### Results for point defects in crystals that contain nitrogen: density of states near the Fermi level and defect formation energy

Listed below are the density of states near the Fermi level and defect formation energy of 12 point defects in crystals that contain nitrogen, as calculated with r2SCAN using VASP.

| crystal | crystal structure | defect | DOS within 0.4 eV of the Fermi level (states/eV per atom) | defect formation energy (eV) |
|---|---|---|---|---|
| Nb2MoN3 | Cmcm | Nb vacancy, cell of 35 atoms | 0.21 | 0.6 |
| ZrTi2N3 | I4/mmm | Ti-on-Zr antisite, cell of 30 atoms | 0.41 | −0.1 |
| Hf2CN | P-3m1 | N-on-C antisite, cell of 36 atoms | 0.26 | −2.3 |
| Hf2Ti4C3N3 | Cm | Ti-on-Hf antisite (next to 4 C and 2 N), cell of 24 atoms | 0.30 | 0.1 |
| Hf4C3N | Pm-3m | Hf vacancy (next to 6 C), cell of 31 atoms | 0.23 | 8.5 |
| Ta2CN | Cmc2_1 | C-on-N antisite, cell of 32 atoms | 0.53 | 2.3 |
| TaWMoN3 | R3 | Ta-on-Mo antisite, cell of 24 atoms | 0.42 | −1.8 |
| ScZr2InN4 | R3m | Zr vacancy (site 2 of 2), cell of 31 atoms | 0.12 | 3.2 |
| Ti2NbCN2 | P3m1 | C vacancy, cell of 23 atoms | 0.42 | 1.3 |
| Zr2TiN3 | P2/m | C interstitial, cell of 25 atoms | 0.33 | 3.4 |
| Zr3HfNb2N6 | P-6m2 | Zr-on-Hf antisite, cell of 48 atoms | 0.34 | 0.1 |
| TaW2CN2 | P3m1 | W vacancy (next to 6 N), cell of 23 atoms | 0.26 | 0.1 |

For the crystals in the table, the density of states near the Fermi level gives no clear indication of the defect formation energy.

Only neutral defects were considered, with energies referenced to the pure elements as the source and sink of atoms.